Data set on crystals that contain silicon, with elastic constant C13 and bulk modulus

This entry records elastic constant C13 and bulk modulus of 7 crystals that contain silicon. The values were calculated with PBE+D3(BJ), using CP2K.

```
crystal            C13 (GPa)  bulk modulus (GPa)
Ba3Si (P6_3/mcm)        4.73                7.61
BaAlSi (P-6m2)         22.43               52.20
Ba3Si2 (P4_32_12)      24.61               34.00
BaSi2 (P6/mmm)         33.48               55.30
SiGe9 (I-4m2)          38.89               62.79
ZnSiN2 (P3m1)          84.01              175.47
ZnSiN2 (R3m)           90.08              176.40
```

On the whole, a higher elastic constant C13 went with a higher bulk modulus in this table. Against this tendency, Ba3Si2 had a higher elastic constant C13 than BaAlSi (24.61 GPa and 22.43 GPa) but a lower bulk modulus (34.00 GPa and 52.20 GPa). The bulk modulus ranged from 7.61 GPa for Ba3Si to 176.40 GPa for ZnSiN2 (R3m). A mean bulk modulus of 37.28 GPa was found for the 4 crystals that contain barium, and of 138.22 GPa for the others.